For this part of the report, 13 crystals of two elements were calculated with revTPSS in VASP 6.6.1, and their density and minimum direct gap are given in the table.

```
crystal	structure	density (g/cm³)	minimum direct gap (eV)
SiGe	R-3m	3.9	0.56
TiO2	rutile	4.2	1.90
ZrO2	I4_1/amd	4.7	4.23
AlP	R-3m	2.3	0.83
SiGe	P6_3mc	3.9	0.70
WSe3	P4/ncc	5.8	0.57
HfO2	P4_2/mnm	9.3	4.02
CuI	zinc blende	5.9	1.37
RbF	rock salt	3.8	6.10
BN	zinc blende	3.5	9.20
SnS2	Fd-3m	4.3	1.39
HfC	zinc blende	10.0	0.22
HfO2	rutile	9.3	4.02
```

The largest minimum direct gap in the table was found for BN, at 9.20 eV, while the smallest minimum direct gap was that of HfC, at 0.22 eV. Across the table, the density did not follow the minimum direct gap in any clear way.